### Computed Young's modulus, density, bulk modulus and volume per atom for crystals of space group I-4

The following table contains the Young's modulus, density, bulk modulus and volume per atom of 17 crystals of space group I-4. These values were obtained by calculation with SevenNet-l3i5, run in SevenNet.

| crystal | Young's modulus (GPa) | density (g/cm³) | bulk modulus (GPa) | volume per atom (Å³) |
|---|---|---|---|---|
| GaTlCu2S4 | 58 | 5.241 | 67.07 | 21.0 |
| HfSi4C5 | 236 | 5.164 | 191.80 | 11.3 |
| W2SiGeO8 | 186 | 8.045 | 242.40 | 10.3 |
| ZrHfSiGeO8 | 229 | 6.659 | 220.42 | 10.4 |
| ZnCdSi2As4 | 59 | 4.701 | 60.94 | 23.6 |
| MgZnHg2Te4 | 37 | 6.041 | 36.47 | 34.4 |
| LiSiBSe4 | 44 | 3.792 | 30.03 | 22.6 |
| Mg4ScNbO8 | 78 | 3.101 | 83.63 | 13.9 |
| YNbSi2O8 | 203 | 4.930 | 209.08 | 10.3 |
| Ga2CdGeN4 | 200 | 6.250 | 164.15 | 12.6 |
| MgCdPb2N4 | 89 | 7.597 | 100.77 | 16.6 |
| ScAlCdTe4 | 28 | 4.656 | 22.09 | 35.4 |
| AlGaAg2S4 | 49 | 4.167 | 62.56 | 21.9 |
| SiGePb2O8 | 74 | 7.690 | 107.01 | 11.6 |
| MgCdPb2Sb4 | 19 | 5.589 | 29.74 | 38.6 |
| Mg2HfSiAs4 | 34 | 4.392 | 52.75 | 26.2 |
| ZnIn2S4 | 43 | 4.015 | 33.34 | 25.0 |

- A mean volume per atom of 11.3 Å³ was found for the 5 crystals that contain oxygen, against 24.1 Å³ for the rest.
- The volume per atom and the bulk modulus generally moved in opposite directions: a larger volume per atom mostly went with a lower bulk modulus.
- One exception was Mg2HfSiAs4, whose volume per atom of 26.2 Å³ was larger than the 22.6 Å³ of LiSiBSe4, while its bulk modulus, 52.75 GPa, was higher than that of LiSiBSe4, 30.03 GPa.